**Point defects in crystals that contain sulfur, calculated distance to the site's neighbours and change in volume per atom**

We calculated distance to the site's neighbours and change in volume per atom for 10 point defects in crystals that contain sulfur with rVV10, using the unnamed plane-wave code. The table gives the results.

| crystal | crystal structure | defect | mean distance to neighbours (Å) | change in volume (%) |
|---|---|---|---|---|
| SnPbSeS | Pmc2_1 | 25% Sb | 3.07 | -0.85 |
| As2S3 | C2/m | 8.33% Sn | 2.69 | 1.30 |
| HfS3 | P2_1/m | Nb-doped, cell of 48 atoms | 2.60 | -0.62 |
| WMoSe2S2 | P3m1 | Br-doped, cell of 36 atoms | 2.71 | 1.03 |
| Mo2Te3S | P3m1 | As-doped, cell of 24 atoms | 2.63 | -1.39 |
| Bi4Sb2Te8S | C2/m | Ge-doped, cell of 30 atoms | 3.09 | -1.57 |
| HfTiSe2S2 | P3m1 | Te-doped, cell of 24 atoms | 2.89 | 2.85 |
| GaInSeS | P-6m2 | 12.5% Pb | 2.82 | 2.94 |
| ZrS3 | P2_1/m | N-doped, +2% biaxial strain in the (001) plane, cell of 32 atoms | 1.69 | -0.57 |
| GeSb2Te3S | R3m | Ga-doped, cell of 28 atoms | 2.82 | -0.29 |

The change in volume per atom varies without clear regard to the distance to the site's neighbours. Of the crystals listed, Ge-doped Bi4Sb2Te8S has the largest distance to the site's neighbours (3.09 Å) and N-doped ZrS3 the smallest distance to the site's neighbours (1.69 Å).